## Table of volume per atom and Debye temperature for crystals that contain silicon

Below are 18 crystals that contain silicon. For each, the volume per atom and Debye temperature were calculated with PET-MAD-S 1.6, using UPET.

```json
[
  {"crystal": "K6Au2Si5Ge3", "structure": "Pm", "volume per atom (Å³)": 29.51, "elastic Debye temperature (K)": 189.96},
  {"crystal": "SiGeSn2", "structure": "Pmm2", "volume per atom (Å³)": 27.99, "elastic Debye temperature (K)": 260.43},
  {"crystal": "Si4Ge3Sn2Pb", "structure": "Pm", "volume per atom (Å³)": 25.81, "elastic Debye temperature (K)": 283.56},
  {"crystal": "PdPtSiGe", "structure": "Pmc2_1", "volume per atom (Å³)": 15.62, "elastic Debye temperature (K)": 312.58},
  {"crystal": "YSi2", "structure": "P6/mmm", "volume per atom (Å³)": 19.18, "elastic Debye temperature (K)": 329.80},
  {"crystal": "Pd2SiGe", "structure": "Pmc2_1", "volume per atom (Å³)": 15.49, "elastic Debye temperature (K)": 348.39},
  {"crystal": "Hf3Rh3SiGe2", "structure": "P-6", "volume per atom (Å³)": 16.06, "elastic Debye temperature (K)": 349.36},
  {"crystal": "PtIrSi2", "structure": "P2_1/m", "volume per atom (Å³)": 14.74, "elastic Debye temperature (K)": 374.83},
  {"crystal": "HfSiC2", "structure": "P-4m2", "volume per atom (Å³)": 12.85, "elastic Debye temperature (K)": 411.18},
  {"crystal": "Si5Ge6C", "structure": "P3m1", "volume per atom (Å³)": 19.70, "elastic Debye temperature (K)": 435.04},
  {"crystal": "V3W2MoSi3", "structure": "I4mm", "volume per atom (Å³)": 13.86, "elastic Debye temperature (K)": 452.64},
  {"crystal": "TiTa2Si2", "structure": "P4/mbm", "volume per atom (Å³)": 15.29, "elastic Debye temperature (K)": 470.10},
  {"crystal": "Ti3W2Si3", "structure": "P6_3/mcm", "volume per atom (Å³)": 15.09, "elastic Debye temperature (K)": 475.83},
  {"crystal": "TaNbW2Si6Ge2", "structure": "Pm", "volume per atom (Å³)": 14.29, "elastic Debye temperature (K)": 537.58},
  {"crystal": "TaSiC2", "structure": "R-3m", "volume per atom (Å³)": 9.85, "elastic Debye temperature (K)": 569.72},
  {"crystal": "ZrTi3Si4", "structure": "Pm", "volume per atom (Å³)": 15.58, "elastic Debye temperature (K)": 592.04},
  {"crystal": "Si5GeSnC5", "structure": "Pm", "volume per atom (Å³)": 12.66, "elastic Debye temperature (K)": 761.67},
  {"crystal": "BeSiN2", "structure": "Pca2_1", "volume per atom (Å³)": 8.52, "elastic Debye temperature (K)": 1142.94}
]
```

The Debye temperature reaches its maximum for BeSiN2 and its minimum for K6Au2Si5Ge3. The two values are 1142.94 K and 189.96 K. An inverse trend is visible. Crystals with a larger volume per atom mostly show a lower Debye temperature. Compare ZrTi3Si4 and HfSiC2. The volume per atom of ZrTi3Si4 is larger, at 15.58 Å³ against 12.85 Å³. Yet its Debye temperature is higher: 592.04 K against 411.18 K.